This table covers 15 films with (100) faces. The columns give surface energy and mean nearest-neighbour distance, calculated with SevenNet-0 using SevenNet 0.13.0.

```json
[
  {"crystal": "MgZnO2(100)", "crystal structure": "Pmmn", "film": "4.5 Å", "surface energy (J/m²)": 1.909, "mean nearest-neighbour distance (Å)": 2.09},
  {"crystal": "MgZn4O5(100)", "crystal structure": "C2/m", "film": "13.0 Å", "surface energy (J/m²)": 1.606, "mean nearest-neighbour distance (Å)": 2.04},
  {"crystal": "AlGaO3(100)", "crystal structure": "C2/m", "film": "17.5 Å", "surface energy (J/m²)": 0.606, "mean nearest-neighbour distance (Å)": 1.86},
  {"crystal": "NiPdSiGe(100)", "crystal structure": "Pmn2_1", "film": "6.9 Å", "surface energy (J/m²)": 0.897, "mean nearest-neighbour distance (Å)": 2.35},
  {"crystal": "LaCuAuGe2(100)", "crystal structure": "I-4m2", "film": "10.7 Å", "surface energy (J/m²)": 0.772, "mean nearest-neighbour distance (Å)": 2.66},
  {"crystal": "WMo(100)", "crystal structure": "Cmmm", "film": "11.0 Å", "surface energy (J/m²)": 4.248, "mean nearest-neighbour distance (Å)": 2.66},
  {"crystal": "FeS2(100)", "crystal structure": "Pnnm", "film": "11.0 Å", "surface energy (J/m²)": 1.753, "mean nearest-neighbour distance (Å)": 2.17},
  {"crystal": "ScCo2Si2(100)", "crystal structure": "I4/mmm", "film": "7.5 Å", "surface energy (J/m²)": 1.875, "mean nearest-neighbour distance (Å)": 2.37},
  {"crystal": "Fe2B(100)", "crystal structure": "I4/mcm", "film": "5.0 Å", "surface energy (J/m²)": 3.332, "mean nearest-neighbour distance (Å)": 2.08},
  {"crystal": "GaInO3(100)", "crystal structure": "C2/m", "film": "6.4 Å", "surface energy (J/m²)": 0.361, "mean nearest-neighbour distance (Å)": 1.93},
  {"crystal": "KMnP(100)", "crystal structure": "P4/nmm", "film": "9.5 Å", "surface energy (J/m²)": 0.578, "mean nearest-neighbour distance (Å)": 2.56},
  {"crystal": "Sr2ZrTiO6(100)", "crystal structure": "I4/m", "film": "8.4 Å", "surface energy (J/m²)": 0.950, "mean nearest-neighbour distance (Å)": 2.07},
  {"crystal": "AlFeF5(100)", "crystal structure": "Immm", "film": "9.0 Å", "surface energy (J/m²)": 0.590, "mean nearest-neighbour distance (Å)": 1.83},
  {"crystal": "CoNi2Si6(100)", "crystal structure": "Immm", "film": "7.5 Å", "surface energy (J/m²)": 0.962, "mean nearest-neighbour distance (Å)": 2.30},
  {"crystal": "LaMnAs(100)", "crystal structure": "P4/nmm", "film": "8.0 Å", "surface energy (J/m²)": 0.866, "mean nearest-neighbour distance (Å)": 2.52}
]
```

In these data, the mean nearest-neighbour distance does not follow the surface energy in any clear way. WMo(100) has the highest surface energy in the table, at 4.248 J/m². GaInO3(100) has the lowest, at 0.361 J/m².